The data set covers 12 films that contain gallium. For each of them the table gives the band gap and mean nearest-neighbour distance, calculated with r2SCAN in VASP 6.6.1.

```
crystal	crystal structure	film	band gap (eV)	mean nearest-neighbour distance (Å)
Ga2Te5(100)	I4/m	3.9 Å	0.00	2.676
GaAu(001)	Pnma	9.4 Å	0.00	2.623
AlGa4Sb5(100)	Imm2	4.4 Å	1.28	2.607
GaIn4As5(100)	I-4	4.7 Å	0.00	2.584
GaP(001)	rock salt	12.7 Å	0.00	2.508
GaIn2P3(010)	Imm2	18.2 Å	1.41	2.430
Ga3Sb2P(100)	Imm2	4.2 Å	1.49	2.406
Ga5P4N(100)	Imm2	3.7 Å	2.38	2.113
GaB2As3(100)	Imm2	7.2 Å	0.69	2.109
GaInAsN(11-20)	R3m	3.6 Å	1.68	2.085
GaBP2(11-20)	R3m	7.1 Å	1.03	2.035
Ga2O3(100)	C2/m	17.9 Å	2.87	1.868
```

As a rule, the mean nearest-neighbour distance is smaller where the band gap is larger, though not in every case. This does not hold for GaIn2P3(010) and GaB2As3(100): GaIn2P3(010) has the larger band gap of the two, 1.41 eV against 0.69 eV, and still the larger mean nearest-neighbour distance, 2.430 Å against 2.109 Å. Of all the crystals here, Ga2Te5(100) has the largest mean nearest-neighbour distance (2.676 Å) and Ga2O3(100) the smallest mean nearest-neighbour distance (1.868 Å).